Formation energy, density, volume per atom and density of states near the Fermi level of crystals of space group Cm that contain sulfur

Logged here are 6 crystals of space group Cm that contain sulfur with their formation energy, density, volume per atom and density of states near the Fermi level, computed at the LDA level using CP2K.

```
crystal,formation energy (eV/atom),density (g/cm³),volume per atom (Å³),DOS within 0.2 eV of the Fermi level (states/eV per atom)
TiMoS4,-1.19,4.5,16.9,0.58
MoSnS4,-0.48,5.0,18.9,0.32
Cu4HgSe2S3,-0.22,6.2,18.9,0.73
GeTe3S,0.02,5.9,27.5,0.31
SiTe3S,0.05,5.5,26.6,0.31
Ag2PS4N,0.09,4.6,17.7,0.43
```

The density is highest for Cu4HgSe2S3 (6.2 g/cm³) and lowest for TiMoS4 (4.5 g/cm³). There is a general tendency in the table for a higher density to go with a larger volume per atom, although it does not hold for every pair. Compare Cu4HgSe2S3 and SiTe3S. Although Cu4HgSe2S3 has the higher density (6.2 g/cm³, with 5.5 g/cm³ for SiTe3S), its volume per atom is smaller, at 18.9 Å³ against 26.6 Å³. Dividing the mean atomic mass in u by the volume per atom in Å³ and multiplying by 1.6605 gives the density in g/cm³.